Listed here are 10 crystals of space group Imm2 with their effective electron mass and transverse speed of sound, calculated with PBEsol in the unnamed code.

| crystal | electron mass (mₑ) | transverse speed of sound (km/s) |
|---|---|---|
| TiSiGeSnO8 | 1.4 | 4.7 |
| NaLi3Cu4O4 | 0.6 | 2.7 |
| Al2Ga2InP5 | 0.3 | 3.5 |
| MgZn4S4O | 0.2 | 2.9 |
| Mg2ZnCd2S5 | 0.2 | 2.3 |
| Al2Ga2InN5 | 0.2 | 4.2 |
| Zn5TeSe2S2 | 0.1 | 2.4 |
| Zn3TeSeS | 0.1 | 2.3 |
| Zn3Te2Se | 0.1 | 2.1 |
| Zn4CdTe4Se | 0.1 | 2.0 |

In general, a higher transverse speed of sound goes with a larger effective electron mass, with some exceptions. The tendency does not hold for Al2Ga2InN5 and NaLi3Cu4O4. Although the transverse speed of sound of Al2Ga2InN5 is higher (4.2 km/s against 2.7 km/s), its effective electron mass is smaller (0.2 mₑ against 0.6 mₑ).